The table lists the volume per atom and density of states near the Fermi level of 10 crystals of space group Amm2, calculated with PBE in CP2K.

```
crystal,volume per atom (Å³),DOS within 0.2 eV of the Fermi level (states/eV per atom)
NaLaHf2Te6,36.308,0.136
Y2GaSn2As,24.566,0.417
Si2Pb3C3,21.116,0.399
Al2Ni2CuAg,15.639,0.392
ZrTiVSi3,15.625,0.479
ZrWSi3Ge,15.504,0.353
TaWSi3Ge,14.586,0.244
Pd3PtRu2Si3,14.494,0.572
LaNiC2,14.126,0.512
Ta2VCN2,11.117,0.214
```

Pd3PtRu2Si3 has the highest density of states near the Fermi level in the table, 0.572 states/eV per atom, and NaLaHf2Te6 the lowest density of states near the Fermi level, 0.136 states/eV per atom. No clear trend connects volume per atom with density of states near the Fermi level in this table. Compare TaWSi3Ge and Pd3PtRu2Si3: nearly equal volume per atom (14.586 Å³, 14.494 Å³), clearly different density of states near the Fermi level (0.244 states/eV per atom, 0.572 states/eV per atom).